The volume per atom and density tabulated here were calculated for 9 crystals that contain antimony. The calculations used PET-MAD-S 1.6 and were run in UPET. Mean atomic masses are included for reference. They are fixed by the composition and do not come from the calculations.

```
crystal             volume per atom (Å³)  mean atomic mass (u)  density (g/cm³)
Al5SbAs3P (Cm)                    23.614                    51             3.60
CuSbTe2 (R3m)                     31.919                   110             5.73
Ga5SbP4 (Imm2)                    21.711                    59             4.55
NaSbN2 (I-42d)                    15.565                    43             4.61
InSb (I-4m2)                      27.549                   118             7.13
Ba2Sb (I4/mmm)                    42.805                   132             5.13
Sb4N3F3 (C2/m)                    15.635                    59             6.22
BiSb3Te4Se2 (Imm2)                30.748                   124             6.71
VSbO5 (Amm2)                      12.622                    36             4.75
```

As a rule, though not without exceptions, the crystals with a larger volume per atom are also those with a higher mean atomic mass. One departure from the trend involves Al5SbAs3P and Sb4N3F3. The volume per atom is 23.614 Å³ for Al5SbAs3P and 15.635 Å³ for Sb4N3F3, whereas the mean atomic mass is 51 u and 59 u respectively, so the mean atomic mass of Al5SbAs3P is lower despite its larger volume per atom. The volume per atom ranges from 12.622 Å³ for VSbO5 up to 42.805 Å³ for Ba2Sb.